## Values of mean nearest-neighbour distance and effective hole mass for crystals that contain lead

Here 12 crystals that contain lead are listed with mean nearest-neighbour distance and effective hole mass. These values were calculated in GPAW 26.7.0 with PBEsol.

| crystal | structure | mean nearest-neighbour distance (Å) | hole mass (mₑ) |
|---|---|---|---|
| HfAl2PbO6 | R32 | 1.9726 | 1.22 |
| Cd2PbS3 | P-3m1 | 2.7413 | 0.47 |
| CdPb2S3 | Immm | 2.7709 | 0.23 |
| HfTiPb2S6 | Amm2 | 2.4152 | 0.60 |
| HfSnPb2O6 | P4mm | 2.1360 | 0.67 |
| SrTaPbBiO6 | Amm2 | 2.0734 | 0.62 |
| CaZrTiPbO6 | Pm | 2.0093 | 2.33 |
| Cd2PbS3 | Cc | 2.5503 | 1.01 |
| Ba2WPbO6 | I4/m | 2.1393 | 0.40 |
| HfSnPb2O6 | I4mm | 2.1366 | 0.66 |
| RbPbI2Br | P4/mmm | 3.2731 | 0.11 |
| Cs2SnPbI6 | P4/mmm | 3.3332 | 0.05 |

The mean nearest-neighbour distance and the effective hole mass tend to move in opposite directions in this table. The tendency fails for Cd2PbS3 (Cc) and SrTaPbBiO6. The mean nearest-neighbour distance is 2.5503 Å for Cd2PbS3 (Cc) and 2.0734 Å for SrTaPbBiO6. The effective hole mass is 1.01 mₑ for Cd2PbS3 (Cc) and 0.62 mₑ for SrTaPbBiO6, so that of Cd2PbS3 (Cc) is larger. The crystals HfAl2PbO6 and CaZrTiPbO6 have nearly the same mean nearest-neighbour distance, 1.9726 Å and 2.0093 Å. Their effective hole mass differs clearly, with 1.22 mₑ for HfAl2PbO6 and 2.33 mₑ for CaZrTiPbO6. Not every crystal listed here is known to be makeable. Some exist only as calculated structures.